## Calculated shear modulus, formation energy and Poisson's ratio of crystals that contain hafnium

Calculated values of the shear modulus, formation energy and Poisson's ratio are given below for 8 crystals that contain hafnium. They were obtained with SevenNet-l3i5, using SevenNet.

```
crystal            shear modulus (GPa)  formation energy (eV/atom)  Poisson's ratio
HfC (zinc blende)                 41.3                     -0.3756           0.3782
Sc2HfSiO7 (Cm)                    43.8                     -3.2948           0.3404
Hf5SN5O (Cm)                      63.0                     -1.8476           0.3287
Hf5SiN8 (R-3m)                    66.8                     -1.4629           0.3527
ZrHfTi2Si8 (Pm)                   72.3                     -0.5829           0.2681
Hf3CrN4 (Pm-3m)                   94.7                     -1.4364           0.3247
Hf3CrMo2N6 (P3m1)                103.2                     -0.8954           0.3105
ZrHf4O10 (C2/m)                  106.5                     -3.4301           0.3118
```

The shear modulus and the Poisson's ratio are broadly related in the opposite sense, a higher shear modulus usually going with a lower Poisson's ratio. The tendency does not hold for ZrHf4O10 and ZrHfTi2Si8. Here ZrHf4O10 has the higher shear modulus (106.5 GPa, against 72.3 GPa for ZrHfTi2Si8), but its Poisson's ratio, 0.3118, is higher than the 0.2681 found for ZrHfTi2Si8. The shear modulus ranges from 41.3 GPa for HfC to 106.5 GPa for ZrHf4O10.